We calculate the shear modulus, longitudinal speed of sound, bulk modulus and band gap of 17 crystals of space group Amm2 with PBEsol, using VASP 6.6.1, and collect the results in the table below.

```
crystal       shear modulus (GPa)  longitudinal speed of sound (km/s)  bulk modulus (GPa)  band gap (eV)
Cd4Te3Se                     14.4                                3.29               43.70           0.34
La2ZnSi                      14.4                                3.51               55.90           0.00
AlGaIn2Sb4                   23.0                                3.80               46.34           0.00
AlGaIn2Sb3As                 25.3                                3.97               49.56           0.00
Cd4SeS3                      16.9                                4.02               59.05           0.76
Al3GaSb3As                   29.6                                4.63               55.69           0.00
Zn4TeS3                      30.4                                4.80               68.47           0.65
AlIn3O4                      25.5                                4.90               95.82           1.22
RbNbO3                       51.3                                5.60              106.87           2.14
Mg3CdO4                      30.0                                6.20              107.46           1.71
TiAl4Mo                      58.4                                6.77              132.87           0.00
KNaTa2O6                    118.8                                7.25              204.55           2.16
TiNbAl4                      87.2                                7.44              126.21           0.00
Al4P3N                       49.6                                8.02               97.60           0.00
TiNb2CN2                    168.8                                8.48              293.19           0.00
Si7C                         62.1                                8.60              102.17           0.00
TiPN3                        60.3                                9.15              183.97           0.53
```

As a rule, where the longitudinal speed of sound is higher, the shear modulus is higher too. One departure is seen for TiPN3, whose longitudinal speed of sound of 9.15 km/s is higher than the 7.25 km/s of KNaTa2O6, while its shear modulus of 60.3 GPa is lower than the 118.8 GPa of KNaTa2O6. Al4P3N and TiAl4Mo likewise go against it. With 8.02 km/s, Al4P3N has a higher longitudinal speed of sound than TiAl4Mo with 6.77 km/s, yet the shear modulus of Al4P3N (49.6 GPa) is lower than that of TiAl4Mo (58.4 GPa). For the 3 crystals that contain niobium, the mean shear modulus is 102.4 GPa. For all others it is 39.9 GPa. Compare TiNb2CN2 and Si7C: almost equal in longitudinal speed of sound (8.48 km/s, 8.60 km/s), they part clearly in shear modulus (168.8 GPa, 62.1 GPa).